## Computed shear modulus and maximum zone-centre phonon frequency without LO shift of crystals of three elements

Each row holds one of 9 crystals of three elements. The columns give shear modulus and maximum zone-centre phonon frequency without LO shift. The values come from calculations with SevenNet-l3i5+D3(BJ) in SevenNet 0.13.0.

```
crystal               shear modulus (GPa)  max. phonon at Γ, no LO shift (cm⁻¹)
GeC3O8 (C2)                         66.81                                  1174
Na2GeO2 (P2_12_12_1)                28.53                                   675
CdPdO3 (Cc)                         17.14                                   602
Cd3Br4F2 (I4/mmm)                    9.66                                   451
Ba2Hf7S16 (R-3)                     32.42                                   393
Rb3Cr2Cl9 (P6_3/mmc)                 7.17                                   386
Rb3W2Cl9 (P6_3/mmc)                  6.39                                   316
CsRbF2 (P4/mmm)                      9.16                                   158
CsRbCl2 (P4/mmm)                    10.48                                   131
```

The maximum zone-centre phonon frequency without LO shift is highest for GeC3O8 (1174 cm⁻¹). It is lowest for CsRbCl2 (131 cm⁻¹). The table shows a tendency. As the maximum zone-centre phonon frequency without LO shift grows, the shear modulus mostly grows as well. The tendency fails for Rb3Cr2Cl9 and CsRbCl2. The maximum zone-centre phonon frequency without LO shift is 386 cm⁻¹ for Rb3Cr2Cl9 and 131 cm⁻¹ for CsRbCl2. The shear modulus is 7.17 GPa for Rb3Cr2Cl9 and 10.48 GPa for CsRbCl2, so that of Rb3Cr2Cl9 is lower. The tendency also fails for CdPdO3 and Ba2Hf7S16. CdPdO3 has the higher maximum zone-centre phonon frequency without LO shift, with 602 cm⁻¹ compared with 393 cm⁻¹. Its shear modulus of 17.14 GPa is nonetheless lower than the value of 32.42 GPa for Ba2Hf7S16.